Using GPAW 26.7.0 with WC, we computed the volume per atom, minimum direct gap and density of 7 crystals that contain titanium. The table gives the values. The mean atomic mass was not a result of the calculations. It follows from the formula.

```
crystal	structure	volume per atom (Å³)	mean atomic mass (u)	minimum direct gap (eV)	density (g/cm³)
TiSi3C4	Amm2	11.0	22.5	1.6	3.394
TiO2	P4_2/nmc	9.7	26.6	2.5	4.569
SrTiO3	cubic perovskite	11.9	36.7	2.2	5.138
BaTiF6	R-3m	14.1	37.4	4.6	4.413
Sr2ZrTiO6	P4mm	13.0	41.0	2.3	5.229
TiNiSi	half-Heusler	14.1	44.9	1.3	5.299
Ba2TiPbO6	Fm-3m	14.0	62.6	1.7	7.410
```

There was a general trend in the table for the mean atomic mass to be higher when the density was higher. The trend did not hold for TiO2 and BaTiF6: TiO2 had the higher density (4.569 g/cm³, against 4.413 g/cm³ for BaTiF6), but its mean atomic mass, 26.6 u, was lower than that of BaTiF6, 37.4 u. BaTiF6 came out less dense than TiO2 despite its heavier atoms. The reason was its larger volume per atom, 14.1 Å³ compared with 9.7 Å³. The highest density in the table was found for Ba2TiPbO6, at 7.410 g/cm³. The lowest density was that of TiSi3C4, at 3.394 g/cm³.